The table gives density, lattice parameter b and lattice parameter a for 8 crystals of space group Pm that contain silicon, calculated with PW91 in SIESTA.

| crystal | density (g/cm³) | b (Å) | a (Å) |
|---|---|---|---|
| HfTi3Si4 | 5.762 | 3.688 | 5.09 |
| Ni4Si3Ge | 6.394 | 3.397 | 5.25 |
| TiPd2IrSi4 | 7.935 | 3.946 | 5.25 |
| Co2Ni2Si3Ge | 6.521 | 3.209 | 5.29 |
| TiIrRu2Si4 | 8.199 | 4.004 | 5.38 |
| NiPd2PtSi4 | 8.217 | 3.487 | 5.57 |
| NiPd3Si3Ge | 7.433 | 3.412 | 5.66 |
| Si2GeC | 3.652 | 3.515 | 5.86 |

In this set, the lattice parameter b does not follow the lattice parameter a in any clear way. Taking the 3 crystals that contain titanium, the lattice parameter a averages 5.24 Å, against 5.53 Å for the remainder. The lattice parameter a ranges from 5.09 Å for HfTi3Si4 to 5.86 Å for Si2GeC. PW91 usually gives volumes slightly larger than measured, and so densities slightly too low.